**Numerical results for crystals of space group R-3m: elastic constant C44 and mean nearest-neighbour distance**

The table lists the calculated elastic constant C44 and mean nearest-neighbour distance of 10 crystals of space group R-3m. All values were obtained with PET-OMAD-S in UPET 0.3.1.

| crystal | C44 (GPa) | mean nearest-neighbour distance (Å) |
|---|---|---|
| BaZn | 14.20 | 3.46 |
| NaBiSe2 | 24.02 | 2.96 |
| Sr2IN | 21.48 | 2.83 |
| Mg4AlSb | 24.43 | 2.80 |
| Zn3In2 | 13.02 | 2.68 |
| CuAg3Ru4 | 66.00 | 2.68 |
| Al2Cu5Ag | 30.45 | 2.48 |
| Ge2SeS3 | 31.42 | 2.44 |
| YOF | 73.37 | 2.30 |
| Nb2V2WC5 | 182.79 | 2.14 |

In the table, the elastic constant C44 of Nb2V2WC5 (182.79 GPa) is the highest, and that of Zn3In2 (13.02 GPa) the lowest. Across the table, the mean nearest-neighbour distance mostly decreases as the elastic constant C44 increases. Compared with Zn3In2, NaBiSe2 has a higher elastic constant C44 (24.02 GPa against 13.02 GPa) but a mean nearest-neighbour distance that is larger (2.96 Å against 2.68 Å). This pair runs against the tendency.